### Calculated values of net spin moment per atom, density of states near the Fermi level and degree of spin polarisation near the Fermi level: crystals that contain iron

Listed here are 11 crystals that contain iron together with their net spin moment per atom, density of states near the Fermi level and degree of spin polarisation near the Fermi level, as calculated in FLEUR at the WC level. The crystal structures were relaxed beforehand with PBEsol. Mean atomic masses are taken from the chemical formula rather than from the calculations.

| crystal | structure | mean atomic mass (u) | net moment per atom (μB) | DOS within 0.2 eV of the Fermi level (states/eV per atom) | degree of spin polarisation (%) |
|---|---|---|---|---|---|
| BaHfFe2O6 | R32 | 52.35 | 0.607 | 0.427 | 68.50 |
| FePd | P4/mmm | 81.13 | 1.625 | 0.637 | 56.12 |
| GaFe3B | Pm-3m | 49.61 | 0.814 | 0.769 | 66.56 |
| GaFe3O | Pm-3m | 50.65 | 1.046 | 0.790 | 58.77 |
| Fe2Ni4PdPt | Pmmm | 81.00 | 1.168 | 0.801 | 61.17 |
| Fe2Pd | I4/mmm | 72.70 | 1.892 | 0.811 | 58.75 |
| MnFe2Si | Heusler | 48.68 | 0.750 | 1.000 | 98.37 |
| Fe2CoPd | P3m1 | 69.26 | 1.809 | 1.069 | 64.97 |
| FeNi2Pd | R3m | 69.91 | 1.056 | 1.194 | 66.88 |
| MnFeCo3Ni3 | R-3m | 57.96 | 1.351 | 1.196 | 9.72 |
| Fe3CoNi2 | P3m1 | 57.31 | 1.362 | 1.361 | 6.76 |

As a rule, though not always, a larger net spin moment per atom comes with a higher mean atomic mass. Fe2CoPd does not follow this pattern: its net spin moment per atom is larger than that of Fe2Ni4PdPt (1.809 μB against 1.168 μB), yet its mean atomic mass is lower (69.26 u against 81.00 u).